For 7 crystals that contain antimony, we calculated the density of states near the Fermi level and Fermi velocity with r2SCAN+D3(BJ), running VASP 6.6.1. Here is what came out. Before these calculations, we relaxed all structures with PBE. The mean atomic mass is not a calculated result. It follows directly from the formula.

| crystal | structure | DOS within 0.2 eV of the Fermi level (states/eV per atom) | mean atomic mass (u) | mean Fermi velocity (×10⁵ m/s) |
|---|---|---|---|---|
| AlInSbN | Pmm2 | 0.28 | 69.4 | 7.88 |
| InBSb2 | R3m | 0.17 | 92.3 | 4.29 |
| AlBSbAs | R3m | 0.16 | 58.6 | 3.91 |
| CdAuSb | half-Heusler | 0.27 | 143.7 | 9.08 |
| AlGaSbN | Pmm2 | 0.28 | 58.1 | 8.05 |
| ZnSiSbP | Pmm2 | 0.16 | 61.5 | 3.50 |
| InSb | Pmmn | 0.59 | 118.3 | 8.11 |

Splitting the table, we find a mean density of states near the Fermi level of 0.35 states/eV per atom for the 3 crystals that contain indium and 0.22 states/eV per atom for the others. As a rough rule here, the higher the density of states near the Fermi level, the higher the Fermi velocity. Compare AlInSbN with CdAuSb. The density of states near the Fermi level is higher for AlInSbN (0.28 states/eV per atom against 0.27 states/eV per atom), but the Fermi velocity of AlInSbN is lower (7.88 ×10⁵ m/s against 9.08 ×10⁵ m/s). These calculations don't settle whether each crystal can be made. A few of them exist only on paper so far.